LDA calculations performed in CP2K provide the minimum direct gap, ionisation energy and electron affinity of the 15 films with (110) faces collected here. The calculations were performed on structures relaxed beforehand with PBEsol.

| crystal | crystal structure | film | minimum direct gap (eV) | ionisation energy (eV) | electron affinity (eV) |
|---|---|---|---|---|---|
| SnSiO4(110) | C222_1 | 15.3 Å | 2.66 | 8.784 | 6.321 |
| BPC2(110) | – | 11 Å, B at the surface | 0.43 | 5.223 | 4.823 |
| InCuTe2(110) | I-42d | 6.5 Å | 0.68 | 4.982 | 4.722 |
| Al7Sb2As5(110) | – | 14 Å, Sb at the surface | 1.03 | 4.907 | 4.572 |
| MgSiP2(110) | I-42d | 16.2 Å | 1.15 | 5.681 | 4.534 |
| GaP(110) | zinc blende | 3.8 Å | 1.99 | 5.724 | 3.984 |
| Pb2TeSe(110) | Pmc2_1 | 6.4 Å | 0.95 | 4.797 | 3.847 |
| Sc3In2N5(110) | I4/mmm | 9.1 Å | 0.78 | 4.523 | 3.775 |
| Si(110) | C2/m | 13.9 Å, H-capped | 1.36 | 4.652 | 3.657 |
| KTi2AlO6(110) | Amm2 | 6.4 Å | 0.50 | 4.077 | 3.592 |
| Ge(110) | Ia-3 | 4.9 Å, H-capped | 1.53 | 4.575 | 3.144 |
| La2YCu3O6(110) | C2/m | 3.6 Å | 1.90 | 4.446 | 2.658 |
| YN(110) | rock salt | 6.9 Å | 0.93 | 3.164 | 2.255 |
| YAl2N3(110) | Cmc2_1 | 10.0 Å | 2.09 | 4.038 | 1.946 |
| LaSO(110) | Cmce | 10.7 Å | 1.82 | 3.586 | 1.939 |

Neither a rising nor a falling trend of the minimum direct gap with the electron affinity can be identified in these data.